# Longitudinal speed of sound, Young's modulus, transverse speed of sound and minimum optical phonon frequency of crystals that contain niobium

The table lists longitudinal speed of sound, Young's modulus, transverse speed of sound and minimum optical phonon frequency for 11 crystals that contain niobium, calculated at the PBE level with the unnamed plane-wave code.

```
crystal      structure  longitudinal speed of sound (km/s)  Young's modulus (GPa)  transverse speed of sound (km/s)  min. optical phonon at Γ (cm⁻¹)
NbZn2      cubic Laves                                5.59                    214                             3.234                               94
Nb3CN2            C2/m                                7.93                    397                             4.400                              101
NbGeO4            Cmmm                                7.91                    297                             4.494                              137
Ta2Nb3N5         P-6m2                                7.60                    549                             4.573                               89
TiNbMo2           Imm2                                5.76                    178                             2.805                              169
Nb2S5           I4/mmm                                5.80                     48                             2.733                              −48
Na2TaNbO6         P4/m                                7.01                    254                             4.352                             −152
CaMgNb2P4       P4/mmm                                6.65                    154                             3.752                               54
Ta2NbC3          P-3m1                                7.02                    516                             4.167                              103
NbO2          P4_2/mnm                                7.98                    261                             4.145                              112
LiNbO3             R3c                                6.26                    140                             3.500                              143
```

Here the minimum optical phonon frequency does not follow the transverse speed of sound in any evident way. Among these crystals, TiNbMo2 shows the highest minimum optical phonon frequency and Na2TaNbO6 the lowest, with 169 cm⁻¹ and −152 cm⁻¹. Similar transverse speed of sound (4.400 km/s for Nb3CN2, 4.352 km/s for Na2TaNbO6) does not imply similar minimum optical phonon frequency here: 101 cm⁻¹ against −152 cm⁻¹. A mean minimum optical phonon frequency of 13 cm⁻¹ holds for the 3 crystals that contain tantalum, compared with 95 cm⁻¹ for the others.

In the phonon table, a negative frequency stands for an imaginary one, which shows that the structure is not stable in this form.